Work function and density of states near the Fermi level across films with (100) faces

This brief covers 12 films with (100) faces. For each, it gives work function and density of states near the Fermi level. The values come from WC calculations run in SIESTA. All crystal structures come from an earlier relaxation with PBE.

\begin{tabular}{lrrrr}
\hline
crystal & crystal structure & film & work function (eV) & DOS within 0.2 eV of the Fermi level (states/eV per atom) \\
\hline
TiNi4W(100) & C2/m & 15.7 Å & 4.335 & 0.86 \\
FeCoB2(100) & Pmn2\_1 & 6.0 Å & 4.939 & 0.66 \\
LaPd2As2(100) & I4/mmm & 6.5 Å & 3.840 & 0.48 \\
NiPdSi2(100) & P2\_1 & 9.1 Å & 4.899 & 0.39 \\
NbMo2(100) & Fmmm & 6.4 Å & 3.281 & 1.41 \\
NaYBi(100) & I4/mmm & 6.7 Å & 2.736 & 0.74 \\
Al5Co2(100) & C2/m & 12.6 Å & 4.167 & 0.47 \\
SrPd2As2(100) & P4/nmm & 6.7 Å & 3.853 & 0.75 \\
TiSi(100) & – & 10 Å, Si at the surface & 2.710 & 0.57 \\
NbGa3(100) & I4/mmm & 3.8 Å & 3.825 & 0.79 \\
Nb2AsP(100) & Imm2 & 10.2 Å & 4.320 & 0.61 \\
LaRh2As2(100) & P4/nmm & 8.7 Å & 3.849 & 0.53 \\
\hline
\end{tabular}

At the top of the work function range is FeCoB2(100), with 4.939 eV. At the bottom is TiSi(100), with 2.710 eV. Knowing the density of states near the Fermi level of a crystal here says little about its work function. NaYBi(100) and SrPd2As2(100) have nearly the same density of states near the Fermi level: 0.74 states/eV per atom and 0.75 states/eV per atom. Their work functions differ clearly: 2.736 eV and 3.853 eV.